This table holds 8 crystals that contain cadmium. Each row gives the elastic constant C44, elastic constant C11, mean nearest-neighbour distance and shear modulus, calculated with MACE-MPA-0 in MACE.

| crystal | structure | C44 (GPa) | C11 (GPa) | mean nearest-neighbour distance (Å) | shear modulus (GPa) |
|---|---|---|---|---|---|
| Cd7Se5S2 | R-3m | 29.1 | 95.4 | 2.8272 | 27 |
| Cd3PbTe4 | Pm-3m | 14.8 | 74.2 | 3.1289 | 18 |
| CdCu2Sn | P-6m2 | 25.8 | 81.3 | 2.6210 | 15 |
| Cd2Hg2TeS3 | P3m1 | 11.7 | 59.9 | 2.6282 | 14 |
| Li2Ga2CdSn | R3m | 15.7 | 59.8 | 2.7325 | 17 |
| MgZn4CdO6 | R3 | 30.4 | 162.0 | 2.0109 | 34 |
| Zn2Cd2Ge3SnO12 | R3 | 11.0 | 246.5 | 1.9748 | 32 |
| TiCd2SnO6 | R3 | 23.9 | 246.5 | 2.0432 | 39 |

As a rule, a higher elastic constant C11 comes with a smaller mean nearest-neighbour distance. The rule is a tendency, not a law. Cd2Hg2TeS3 has an elastic constant C11 of 59.9 GPa and a mean nearest-neighbour distance of 2.6282 Å. Cd7Se5S2 has a higher elastic constant C11, 95.4 GPa. Its mean nearest-neighbour distance, 2.8272 Å, is nonetheless larger. This pair goes against the trend. Zn2Cd2Ge3SnO12 shows the smallest mean nearest-neighbour distance, 1.9748 Å. Cd3PbTe4 shows the largest, 3.1289 Å.